Computed net spin moments per atom for a set of crystals of space group P2_1/c that contain oxygen

We calculated the net spin moments per atom of 7 crystals of space group P2_1/c that contain oxygen at the r2SCAN level with VASP 6.6.1. The values are listed in the table below. The crystal structures had previously been relaxed with PBE+U. The mean atomic mass requires no calculation, being determined by the composition of each crystal.

```
crystal    net moment per atom (μB)  mean atomic mass (u)
Mn2NiP2O8                     0.615                    28
V3Ge2O8                       0.538                    33
NiTeO3F                       0.000                    42
NiSeO3F                       0.167                    34
NiSO3F                        0.000                    26
Cr3AgO2F6                     0.250                    34
V2P2O7                        0.000                    25
```

Within this set, the mean atomic mass shows no systematic dependence on the net spin moment per atom. Of the crystals listed, 4 contain fluorine. Their net spin moment per atom averages 0.104 μB, whereas the remaining crystals average 0.384 μB.